# Maximum atomic spin moment, band gap and lattice parameter a for a set of crystals of space group R3 that contain bromine

This table lists the maximum atomic spin moment, band gap and lattice parameter a of 10 crystals of space group R3 that contain bromine. All values were calculated with rev-vdW-DF2 in VASP 6.6.1.

| crystal | max. spin moment of an atom (μB) | band gap (eV) | a (Å) |
|---|---|---|---|
| CrFeBr3F3 | 3.8 | 0.5 | 5.90 |
| CrFeBr3Cl3 | 3.7 | 0.4 | 6.21 |
| MnCrBr3Cl3 | 3.6 | 0.0 | 6.17 |
| MnFeBr6 | 3.6 | 0.0 | 6.38 |
| VFeBr6 | 3.5 | 0.0 | 6.37 |
| Cr2Br3Cl3 | 2.9 | 1.4 | 6.15 |
| CrRuBr3Cl3 | 2.8 | 0.0 | 6.14 |
| CrCoBr3Cl3 | 2.8 | 0.9 | 6.04 |
| CrNiBr3Cl3 | 2.8 | 0.0 | 6.08 |
| NiSnBr6 | 1.3 | 1.0 | 6.51 |

Within this set, there is no clear link between maximum atomic spin moment and band gap.